The table lists distance to the site's neighbours, change in volume per atom and density of states near the Fermi level for 11 point defects in crystals that contain arsenic, calculated with r2SCAN in VASP.

| crystal | crystal structure | defect | mean distance to neighbours (Å) | change in volume (%) | DOS within 0.4 eV of the Fermi level (states/eV per atom) |
|---|---|---|---|---|---|
| ZrCuSiAs | P4/nmm | 25% Ni | 2.70 | −1.2 | 0.32 |
| BaPd2As2 | P4/mmm | 25% K | 3.54 | −1.1 | 0.55 |
| Al2Ga4As3N3 | P3m1 | Zn-doped, cell of 36 atoms | 2.20 | −0.9 | 0.07 |
| PdAs2 | Pa-3 | Cu-doped, cell of 24 atoms | 2.49 | −0.4 | 0.27 |
| NbSiAs | P4/nmm | Ta-doped, cell of 24 atoms | 2.69 | −0.1 | 0.22 |
| Ga4As3N | Cm | 8.33% Ge | 2.45 | 0.0 | 0.12 |
| Ga2SbAs | P3m1 | 25% S | 2.52 | 0.6 | 0.19 |
| LaSb2As3 | Amm2 | 8.33% Sn, +1.5% biaxial strain in the (10-10) plane | 3.04 | 0.8 | 0.37 |
| Rh2As | antifluorite | Sn-doped, cell of 24 atoms | 2.59 | 2.3 | 0.42 |
| Nb3AsP2 | Imm2 | 25% Pb | 2.75 | 2.4 | 0.31 |
| AlInAs2 | P-3m1 | 25% Sn | 3.12 | 7.7 | 0.29 |

Of the crystals listed, BaPd2As2 with 25% K has the highest density of states near the Fermi level (0.55 states/eV per atom) and Zn-doped Al2Ga4As3N3 the lowest density of states near the Fermi level (0.07 states/eV per atom). A larger distance to the site's neighbours generally goes with a higher density of states near the Fermi level in this set. Against this tendency, AlInAs2 with 25% Sn has a larger distance to the site's neighbours than Sn-doped Rh2As (3.12 Å against 2.59 Å) and still a lower density of states near the Fermi level (0.29 states/eV per atom against 0.42 states/eV per atom). Averaged over the 3 crystals that contain gallium, the density of states near the Fermi level is 0.13 states/eV per atom. For the rest it is 0.34 states/eV per atom.